Crystals of three elements: minimum optical phonon frequency, elastic constant C44 and elastic constant C13

The following table gives minimum optical phonon frequency, elastic constant C44 and elastic constant C13 for 12 crystals of three elements. Each value is a calculated one. The method is PET-MAD-S 1.6, and the program is UPET.

\begin{tabular}{lrrrr}
\hline
crystal & structure & min. optical phonon at Γ (cm⁻¹) & C44 (GPa) & C13 (GPa) \\
\hline
Ti3Nb2Al11 & P4mm & 87.8 & 86 & 70.14 \\
Na2Hf3Cl8 & R3m & 84.1 & 10 & 16.87 \\
BaCa2F6 & P-3m1 & 78.0 & 37 & 53.26 \\
Ti2TaMo3 & P4/mmm & 71.9 & 29 & 131.61 \\
GaInP2 & P3m1 & 66.2 & 32 & 33.64 \\
Al5As2P3 & R3m & 61.6 & 39 & 36.15 \\
Al7As5P2 & R3m & 42.4 & 37 & 34.32 \\
LiBiTe2 & R3m & 37.1 & 7 & 14.41 \\
InTl3C3 & P-6m2 & 36.4 & 14 & 31.86 \\
SnPb6Te7 & R-3m & 22.0 & 36 & 31.71 \\
NaHgP & P6\_3mc & 20.9 & 4 & 4.99 \\
Ba2MgBr6 & P-3m1 & -152.8 & 15 & 22.50 \\
\hline
\end{tabular}

- The elastic constant C44 ranges from 4 GPa for NaHgP to 86 GPa for Ti3Nb2Al11.
- In most cases, a higher elastic constant C13 comes with a higher elastic constant C44.
- Ti2TaMo3 and Al7As5P2 go against this trend. Ti2TaMo3 has the higher elastic constant C13 of the two, 131.61 GPa against 34.32 GPa. Yet its elastic constant C44 is lower: 29 GPa against 37 GPa.
- The 3 crystals that contain aluminium have a mean elastic constant C44 of 54 GPa. The others have a mean of 20 GPa.

Imaginary phonon frequencies appear in the table with a minus sign. Their presence means this form of the structure is not stable.